What follows is a table of maximum atomic spin moments for 8 crystals of space group I4/mmm, computed with PBEsol in GPAW. I should add that the mean atomic mass was not calculated in the runs. You get it from the formula alone.

| crystal | max. spin moment of an atom (μB) | mean atomic mass (u) |
|---|---|---|
| LaMn4Al8 | 2.10 | 44 |
| MnAu2 | 3.71 | 150 |
| LaMn4In8 | 2.72 | 98 |
| LuFe2B2C | 1.60 | 53 |
| Cs2CoO2 | 2.24 | 71 |
| LaMn4Ga8 | 2.22 | 70 |
| Ba2CuTeO6 | 0.60 | 56 |
| CeMn2Ge2 | 1.93 | 79 |

- On the whole, the mean atomic mass goes up with the maximum atomic spin moment: where the maximum atomic spin moment is larger, the mean atomic mass is mostly higher too.
- Compare LaMn4Al8 with Ba2CuTeO6: the maximum atomic spin moment is 2.10 μB for LaMn4Al8 and 0.60 μB for Ba2CuTeO6, so LaMn4Al8 has the larger maximum atomic spin moment. Even so, its mean atomic mass of 44 u is lower than the 56 u of Ba2CuTeO6.
- The maximum atomic spin moment ranges from 0.60 μB for Ba2CuTeO6 up to 3.71 μB for MnAu2.
- The 5 crystals that contain manganese have a mean maximum atomic spin moment of 2.54 μB, the others one of 1.48 μB.
- Take LaMn4Al8 2.10 μB, LaMn4Ga8 2.22 μB, LaMn4In8 2.72 μB. Only one element is replaced each time, by the next one down the same group, and the maximum atomic spin moment goes up at each step.